This section collects work function and density of states near the Fermi level for 8 films with (100) faces. The values are results of LDA+SOC calculations carried out with GPAW 26.7.0. Before these calculations, all structures were relaxed with PBEsol.

\begin{tabular}{lrrrr}
\hline
crystal & crystal structure & film & work function (eV) & DOS within 0.2 eV of the Fermi level (states/eV per atom) \\
\hline
Cs2BaZn6Sn6(100) & – & 7 Å, Cs at the surface & 3.75 & 0.47 \\
BaPd2As2(100) & I4/mmm & 8.9 Å & 3.97 & 0.41 \\
BaZn2Sn2(100) & – & 7 Å, Ba at the surface & 4.06 & 0.42 \\
TiPtSi2(100) & Pmn2\_1 & 8.0 Å & 4.61 & 0.51 \\
WMoSi4(100) & – & 8 Å, Si at the surface & 4.62 & 0.55 \\
RuAsN(100) & Pmn2\_1 & 8.5 Å & 4.70 & 0.44 \\
WMoSi2As2(100) & – & 8 Å, As at the surface & 4.97 & 0.70 \\
Cu2As(100) & P4/nmm & 9.4 Å & 5.11 & 0.31 \\
\hline
\end{tabular}

Of all entries, Cu2As(100) shows the lowest density of states near the Fermi level, 0.31 states/eV per atom, and WMoSi2As2(100) the highest, 0.70 states/eV per atom. No clear connection between the work function and the density of states near the Fermi level can be seen in these data. The mean density of states near the Fermi level is 0.41 states/eV per atom for the crystals outside the group of 3 that contain silicon, and 0.59 states/eV per atom within that group.